### Calculated density of states near the Fermi level and Fermi velocity of crystals of space group R-3m

VASP calculations at the LDA level gave the density of states near the Fermi level and Fermi velocity of 10 crystals of space group R-3m shown in the table. All structures used here had previously been relaxed with PBEsol. The mean atomic mass depends only on the formula and is therefore not a calculated result.

| crystal | DOS within 0.2 eV of the Fermi level (states/eV per atom) | mean atomic mass (u) | mean Fermi velocity (×10⁵ m/s) |
|---|---|---|---|
| ScTaC2 | 0.15 | 62 | 5.779 |
| GeSn | 0.18 | 96 | 5.500 |
| ZrMoN2 | 0.53 | 54 | 4.860 |
| Sr2N | 0.33 | 63 | 4.606 |
| Ca2N | 0.30 | 31 | 4.587 |
| Nb2C | 0.72 | 66 | 3.733 |
| MnFe | 1.66 | 55 | 3.125 |
| CoCu | 1.13 | 61 | 3.054 |
| CoNi3 | 1.28 | 59 | 2.810 |
| Ba2N | 0.68 | 96 | 2.755 |

The highest Fermi velocity in the table is that of ScTaC2, 5.779 ×10⁵ m/s, and the lowest is that of Ba2N, 2.755 ×10⁵ m/s. Crystals with a higher density of states near the Fermi level mostly have a lower Fermi velocity. One exception is MnFe. Its density of states near the Fermi level is higher than that of Ba2N (1.66 states/eV per atom against 0.68 states/eV per atom), but its Fermi velocity, 3.125 ×10⁵ m/s, is higher than that of Ba2N, 2.755 ×10⁵ m/s. In the series Ca2N 4.587 ×10⁵ m/s, Sr2N 4.606 ×10⁵ m/s, Ba2N 2.755 ×10⁵ m/s, one element is replaced by the next one down its group, but the Fermi velocity does not change in one direction throughout.